### Computed ionisation energy, band gap and electron affinity for films that contain sulfur

This table lists 6 films that contain sulfur. For each one it gives the ionisation energy, band gap and electron affinity. All values were calculated with revPBE in SIESTA 5.4.2. We didn't relax the structures in this step. They'd been relaxed with PBE before.

| crystal | crystal structure | film | ionisation energy (eV) | band gap (eV) | electron affinity (eV) |
|---|---|---|---|---|---|
| Pb2SeS(110) | P4/mmm | 9.2 Å | 4.3 | 0.8 | 3.5 |
| Mn2HgS3(100) | Imm2 | 8.1 Å | 4.4 | 0.4 | 4.1 |
| KMnS2(001) | C2/c | 4.9 Å | 3.6 | 1.0 | 2.6 |
| LaSO(110) | Cmce | 5.4 Å | 3.7 | 2.3 | 1.5 |
| Zn2CdSeS2(100) | Imm2 | 6.0 Å | 5.6 | 2.2 | 3.4 |
| Pb4SeS3(10-10) | R-3m | 6.2 Å | 4.4 | 0.3 | 4.1 |

Put the band gap next to the electron affinity. Mostly, when one goes up, the other goes down. But look at Zn2CdSeS2(100) and KMnS2(001). Zn2CdSeS2(100) has the larger band gap, 2.2 eV against 1.0 eV. Yet its electron affinity is larger: 3.4 eV against 2.6 eV. Which crystal has the largest band gap? That's LaSO(110), at 2.3 eV. The smallest belongs to Pb4SeS3(10-10), at 0.3 eV.